### Computed values of minimum direct gap, volume per atom and density for crystals that contain tin

The minimum direct gap, volume per atom and density of 7 crystals that contain tin were obtained from rVV10 calculations run in VASP, and the results are tabulated here.

| crystal | structure | minimum direct gap (eV) | volume per atom (Å³) | density (g/cm³) |
|---|---|---|---|---|
| BeSnS2 | P-6m2 | 1.3 | 24.7 | 3.23 |
| SnS2 | P6_3mc | 1.2 | 23.6 | 4.28 |
| SnS2 | R-3m | 1.2 | 23.6 | 4.29 |
| ZrSnSeS3 | P3m1 | 1.1 | 24.3 | 4.39 |
| Si3SnO8 | Cmmm | 2.8 | 9.2 | 4.97 |
| SnO | Pmn2_1 | 2.1 | 19.6 | 5.71 |
| SnO2 | rutile | 0.4 | 12.7 | 6.54 |

No crystal in the table had a volume per atom above that of BeSnS2, which was 24.7 Å³, or below that of Si3SnO8, which was 9.2 Å³. In most cases, a higher density went with a smaller volume per atom. One counterexample was ZrSnSeS3, whose density of 4.39 g/cm³ was higher than that of SnS2 (P6_3mc), at 4.28 g/cm³. Its volume per atom, 24.3 Å³, was nevertheless larger than the 23.6 Å³ found for SnS2 (P6_3mc). Density was taken as the mean atomic mass in u divided by the volume per atom in Å³, multiplied by 1.6605 to give g/cm³. Splitting the table into the 4 crystals that contain sulfur and the rest gave mean volumes per atom of 24.1 Å³ and 13.8 Å³.